The table below lists the electron affinity, ionisation energy and band gap of 12 films with (100) faces. I calculated all values with r2SCAN in VASP. Before these calculations, I had relaxed the crystal structures with PBE.

<table>
<tr><th>crystal</th><th>crystal structure</th><th>film</th><th>electron affinity (eV)</th><th>ionisation energy (eV)</th><th>band gap (eV)</th></tr>
<tr><td>Ga2O3(100)</td><td>C2/m</td><td>18.2 Å</td><td>4.790</td><td>7.39</td><td>2.604</td></tr>
<tr><td>NbVO5(100)</td><td>Pmn2_1</td><td>3.7 Å</td><td>4.703</td><td>7.37</td><td>2.667</td></tr>
<tr><td>Al2O3(100)</td><td>C2/m</td><td>11.6 Å</td><td>2.276</td><td>7.29</td><td>5.011</td></tr>
<tr><td>Al2SeS(100)</td><td>Pmn2_1</td><td>3.7 Å</td><td>3.288</td><td>5.84</td><td>2.552</td></tr>
<tr><td>AlIn2AsP2(100)</td><td>Imm2</td><td>4.2 Å</td><td>3.546</td><td>5.75</td><td>2.199</td></tr>
<tr><td>Al3Ga2As5(100)</td><td>–</td><td>8 Å, As at the surface</td><td>4.022</td><td>5.49</td><td>1.470</td></tr>
<tr><td>Ga5As2P3(100)</td><td>I-4m2</td><td>5.9 Å</td><td>4.834</td><td>5.41</td><td>0.579</td></tr>
<tr><td>Ga5Sb2As2P(100)</td><td>Imm2</td><td>4.2 Å</td><td>3.823</td><td>5.38</td><td>1.559</td></tr>
<tr><td>Si(100)</td><td>C2/m</td><td>10.4 Å, H-capped</td><td>3.645</td><td>5.02</td><td>1.374</td></tr>
<tr><td>GaIn2Sb2As(100)</td><td>Imm2</td><td>8.9 Å</td><td>3.838</td><td>4.83</td><td>0.997</td></tr>
<tr><td>La4Y2O9(100)</td><td>C2/m</td><td>13.5 Å</td><td>1.837</td><td>3.93</td><td>2.090</td></tr>
<tr><td>Mg5CdO6(100)</td><td>C2/m</td><td>4.6 Å</td><td>3.466</td><td>3.78</td><td>0.310</td></tr>
</table>

The ionisation energies range from 3.78 eV for Mg5CdO6(100) up to 7.39 eV for Ga2O3(100). I see a general tendency for the band gap to be larger when the ionisation energy is higher. It is a tendency, not a law. The rule does not hold for Ga5As2P3(100) compared with La4Y2O9(100). Its ionisation energy is higher (5.41 eV versus 3.93 eV), but its band gap is smaller (0.579 eV versus 2.090 eV). With an ionisation energy of 7.39 eV for Ga2O3(100) and 7.29 eV for Al2O3(100), the two are nearly alike in that respect. Their band gaps, 2.604 eV and 5.011 eV, are not.